For 8 crystals of space group P-31m, the band gap and lattice parameter a listed in the table are results of calculations carried out with Quantum ESPRESSO at the PBE level.

```
crystal         band gap (eV)  a (Å)
HgAs2O6                   0.5  4.978
W2N                       0.0  5.174
Ta2N                      0.0  5.311
Ta6CN2                    0.0  5.343
HgSb2O6                   0.5  5.364
SrSb2O6                   2.7  5.367
Al2GaIn3Cu6O12            0.6  5.422
SrBi2O6                   1.2  5.641
```

The data suggest that the lattice parameter a is generally larger in crystals whose band gap is larger. One pair that goes against it is HgAs2O6 and Ta6CN2. Although HgAs2O6 has the larger band gap, 0.5 eV compared with 0.0 eV, its lattice parameter a of 4.978 Å is smaller than the 5.343 Å of Ta6CN2.

The band gaps reported here come from PBE, which usually yields values smaller than those measured.